For 11 films with (10-10) faces that contain oxygen, the table gives the surface energy and electron affinity obtained from PBEsol calculations in VASP.

| crystal | crystal structure | film | surface energy (J/m²) | electron affinity (eV) |
|---|---|---|---|---|
| Mg2ZnO3(10-10) | P-3m1 | 10.4 Å | 2.7 | 3.874 |
| MgZnO2(10-10) | R-3m | 3.5 Å | 1.6 | 4.003 |
| CuScO2(10-10) | R-3m | 5.5 Å | 1.4 | 4.472 |
| Mg2Zn3CdO6(10-10) | P31m | 5.0 Å | 1.2 | 3.959 |
| MgZn5O6(10-10) | P31m | 4.9 Å | 1.1 | 4.283 |
| Sc2GaInO6(10-10) | P-3m1 | 5.8 Å | 1.0 | 4.551 |
| ZnO(10-10) | wurtzite | 5.6 Å | 0.9 | 4.611 |
| CdO(10-10) | wurtzite | 9.4 Å | 0.8 | 5.340 |
| ScAuO2(10-10) | P6_3/mmc | 8.4 Å | 0.8 | 3.182 |
| YAuO2(10-10) | P6_3/mmc | 15.3 Å | 0.7 | 2.903 |
| AlInCu2O4(10-10) | P-3m1 | 8.0 Å | 0.6 | 4.462 |

Between the surface energy and the electron affinity, no clear relation can be seen in these results. The 4 crystals that contain magnesium have a mean surface energy of 1.7 J/m², the others one of 0.9 J/m². Of all entries, Mg2ZnO3(10-10) shows the highest surface energy and AlInCu2O4(10-10) the lowest, with 2.7 J/m² and 0.6 J/m² respectively.